Worked example: densities of states near the Fermi level of crystals of three elements

For 10 crystals of three elements, the densities of states near the Fermi level are given in the following table. The values were obtained from calculations with r2SCAN in VASP. For the relaxation of the crystal structures, which was done before these calculations, PBEsol had been used. Unlike the other values, the mean atomic mass is not a calculated result. It is taken from the formula.

```
crystal,structure,DOS within 0.2 eV of the Fermi level (states/eV per atom),mean atomic mass (u)
MnCoPt6,Pmm2,0.93,160.5
Al2CoNi,P2_1,0.73,42.9
ZrVSi2,P2_1/m,0.55,49.6
Ni3Cu3Sn2,Pmm2,0.48,75.5
In4Ag3Bi,Pm,0.34,124.0
Al5NiAg2,Pmm2,0.33,51.2
SiPbAs2,P3m1,0.27,96.3
Cu6GeSn,Pmm2,0.24,71.6
Cu3Ag3Sn2,R3m,0.21,94.0
LuCu2Si2,I4/mmm,0.19,71.6
```

- For MnCoPt6, the density of states near the Fermi level is highest in the table, at 0.93 states/eV per atom. For LuCu2Si2, it is lowest, at 0.19 states/eV per atom.
- The density of states near the Fermi level does not follow the mean atomic mass in any clear way for the crystals listed here.
- When the mean density of states near the Fermi level is taken separately, 0.28 states/eV per atom is obtained for the 4 crystals that contain copper and 0.53 states/eV per atom for the others.